# Results for crystals of space group P3m1: minimum optical phonon frequency, estimated Vickers hardness and longitudinal speed of sound

For 10 crystals of space group P3m1, the minimum optical phonon frequency, estimated Vickers hardness and longitudinal speed of sound were calculated with PBEsol using SIESTA, and the results are given below.

\begin{tabular}{lrrr}
\hline
crystal & min. optical phonon at Γ (cm⁻¹) & estimated Vickers hardness (GPa) & longitudinal speed of sound (km/s) \\
\hline
AlGaSbAs & 51.0 & 5.2 & 4.772 \\
GaInAs2 & 44.4 & 4.7 & 4.342 \\
GaBN2 & 260.9 & 21.7 & 9.174 \\
AlGa2SbAs2 & 46.0 & 5.4 & 4.757 \\
GaInP2 & 58.9 & 5.8 & 5.234 \\
In2SbP & 36.4 & 3.5 & 3.955 \\
Al3As2P & 66.6 & 6.3 & 6.370 \\
AlGa2SbP2 & 52.0 & 5.8 & 5.391 \\
Al3AsP2 & 75.0 & 6.5 & 6.996 \\
Al3SbAs2 & 51.9 & 5.3 & 5.359 \\
\hline
\end{tabular}

The minimum optical phonon frequency generally follows the longitudinal speed of sound: a higher longitudinal speed of sound mostly comes with a higher minimum optical phonon frequency. The tendency does not hold for AlGa2SbP2 and GaInP2. With 5.391 km/s against 5.234 km/s, AlGa2SbP2 leads in longitudinal speed of sound, while its minimum optical phonon frequency of 52.0 cm⁻¹ is lower than the 58.9 cm⁻¹ of GaInP2. The longitudinal speed of sound ranges from 3.955 km/s for In2SbP to 9.174 km/s for GaBN2.